For 13 films with (100) faces, the ionisation energy, minimum direct gap and electron affinity given here were computed with LDA, using CP2K. Before these calculations, each structure was relaxed with r2SCAN.

| crystal | crystal structure | film | ionisation energy (eV) | minimum direct gap (eV) | electron affinity (eV) |
|---|---|---|---|---|---|
| KHF2(100) | I4/mcm | 11.2 Å | 8.55 | 6.8 | 1.7 |
| Al2O3(100) | C2/m | 5.7 Å | 7.24 | 4.4 | 2.9 |
| GaAlN2(100) | Pca2_1 | 5.4 Å | 5.92 | 2.4 | 3.7 |
| TiGeO4(100) | P-42_1m | 6.8 Å | 8.21 | 2.2 | 6.0 |
| GaIn3Te2Se2(100) | C2 | 4.1 Å | 5.43 | 1.5 | 4.1 |
| AlGa4Sb5(100) | Imm2 | 4.4 Å | 5.04 | 1.3 | 4.0 |
| Ga2In3P5(100) | C2 | 9.0 Å | 4.71 | 1.2 | 3.7 |
| SiSn(100) | Imm2 | 8.4 Å, H-capped | 4.57 | 1.2 | 3.4 |
| YSc4N5(100) | I4/m | 7.2 Å | 3.88 | 1.0 | 3.3 |
| GaAlAs2(100) | Pmn2_1 | 12.2 Å | 5.18 | 1.0 | 4.2 |
| Si5C(100) | I-4m2 | 3.6 Å, H-capped | 4.38 | 1.0 | 3.4 |
| In5As4P(100) | I-4m2 | 8.6 Å | 5.04 | 0.8 | 4.2 |
| In3SbAs2(100) | I-4m2 | 8.8 Å | 4.79 | 0.6 | 4.2 |

No crystal here exceeds KHF2(100) in minimum direct gap, and none falls below In3SbAs2(100), whose value of 0.6 eV compares with 6.8 eV for KHF2(100). On the whole, the ionisation energy follows the minimum direct gap. Where the minimum direct gap is larger, the ionisation energy is usually higher too. Not every pair follows it, however. For SiSn(100) the minimum direct gap is 1.2 eV and for In5As4P(100) it is 0.8 eV, so SiSn(100) has the larger minimum direct gap, but its ionisation energy of 4.57 eV is lower than the 5.04 eV found for In5As4P(100).